## Crystals of four elements: calculated formation energy and band gap

The values in this table were calculated, not taken from elsewhere: formation energy and band gap for 8 crystals of four elements, from PBE runs in the unnamed code. I took the mean atomic mass directly from the formula, as it did not come out of the calculations.

```
crystal,structure,formation energy (eV/atom),band gap (eV),mean atomic mass (u)
Cs2NaMoF6,Fm-3m,-2.637,2.1,50
ZrHfSn2O8,Pmmm,-2.506,1.8,53
TaNbAg2O6,P4/m,-1.902,1.4,59
FeAgC2O6,R-3,-1.135,0.4,28
Ti3Ta3Si2C4,P3m1,-0.774,0.0,66
TiRuPb2O6,Pmm2,-1.604,0.0,66
Mg6BiSbAs2,Aem2,-0.425,0.0,63
AlGaAg2Se4,Ama2,-0.462,0.0,79
```

The formation energy and the band gap tended to move in opposite directions: where the formation energy was higher, the band gap was mostly smaller. This did not hold for FeAgC2O6 compared with TiRuPb2O6. With a higher formation energy of -1.135 eV/atom against -1.604 eV/atom, FeAgC2O6 still had a larger band gap, 0.4 eV against 0.0 eV.

The calculations did not establish that every crystal here can be made. Several are known only on paper.